The values below are lattice parameter a and formation energy of 15 crystals of space group P3 that contain nitrogen, computed with r2SCAN as implemented in VASP 6.6.1.

| crystal | a (Å) | formation energy (eV/atom) |
|---|---|---|
| Ta4NbVN6 | 5.1736 | −1.33 |
| Ta3Nb2VN6 | 5.1767 | −1.33 |
| Ta2VN3 | 5.1240 | −1.30 |
| Sc3Al3Ga2B4N12 | 5.2368 | −1.04 |
| Ta2MoN3 | 5.1873 | −1.03 |
| Ta2WN3 | 5.1877 | −0.96 |
| Ta3Nb3CN2 | 5.3355 | −0.95 |
| Sc3Al3GaIn4BN12 | 5.7400 | −0.94 |
| Hf3Ta3C2N | 5.4962 | −0.85 |
| Ta3Nb3C2N | 5.3776 | −0.80 |
| Ta3V3C2N | 5.1880 | −0.74 |
| YGaIn4N6 | 6.1372 | −0.48 |
| Ta3W3C2N | 5.2692 | −0.45 |
| AlGaIn4N6 | 5.9018 | −0.43 |
| GaIn4BN6 | 5.7486 | −0.20 |

As a tendency, the formation energy grows with the lattice parameter a across these crystals. The tendency does not hold for Sc3Al3GaIn4BN12 and Ta3W3C2N. With 5.7400 Å against 5.2692 Å, Sc3Al3GaIn4BN12 leads in lattice parameter a, while its formation energy of −0.94 eV/atom is lower than the −0.45 eV/atom of Ta3W3C2N. Likewise, Ta3Nb3CN2 has a larger lattice parameter a than Ta3V3C2N, with 5.3355 Å against 5.1880 Å, and yet the formation energy of Ta3Nb3CN2, at −0.95 eV/atom, is lower than the value of −0.74 eV/atom for Ta3V3C2N.